# Crystals with the cubic perovskite structure: calculated effective electron mass and band gap

The table that follows reports the effective electron mass and band gap of 10 crystals with the cubic perovskite structure, each calculated with GLLB-SC in GPAW 26.7.0. The crystal structures used here had been relaxed beforehand with a different method, r2SCAN.

```
crystal  electron mass (mₑ)  band gap (eV)
CaSnO3                0.273            4.1
BaSnO3                0.227            2.9
CsPbI3                0.196            2.4
RbPbCl3               0.307            3.5
BaTiO3                0.770            3.7
SrTiO3                0.744            3.9
CaTiO3                0.715            4.0
CsPbCl3               0.315            3.6
CsPbBr3               0.252            3.0
HfPbO3                0.336            4.7
```

There is a broad tendency for the effective electron mass to be larger in crystals whose band gap is larger. An exception is CaSnO3: its band gap is larger than that of BaTiO3 (4.1 eV against 3.7 eV), yet its effective electron mass is smaller (0.273 mₑ against 0.770 mₑ).